# Calculated mean nearest-neighbour distance and surface energy of films that contain rhodium

Here we look at 10 films that contain rhodium. Their mean nearest-neighbour distance and surface energy, as listed below, are results of calculations with PBEsol, performed in Quantum ESPRESSO 7.5.

```
crystal        crystal structure    film  mean nearest-neighbour distance (Å)  surface energy (J/m²)
RhTe2(100)                  Pnnm   5.4 Å                                2.553                  1.116
RhPbBi(010)                 Ima2  13.4 Å                                2.770                  0.572
Zr2Rh(101)                I4/mcm  10.5 Å                                2.672                  1.939
Al4CuRh(100)                I422   6.0 Å                                2.462                  1.770
Co2Rh(001)                  Immm  15.4 Å                                2.480                  2.658
NaRhO2(11-20)               R-3m   4.7 Å                                2.061                  1.849
LiAl2Rh(110)             Heusler  10.6 Å                                2.537                  1.515
RhIr3(100)                I4/mmm   7.6 Å                                2.628                  3.287
ScRh(110)              CsCl type   6.8 Å                                2.701                  1.841
FeRh(110)              CsCl type  12.6 Å                                2.539                  2.244
```

If we compare mean nearest-neighbour distance and surface energy, no consistent pattern emerges in this set.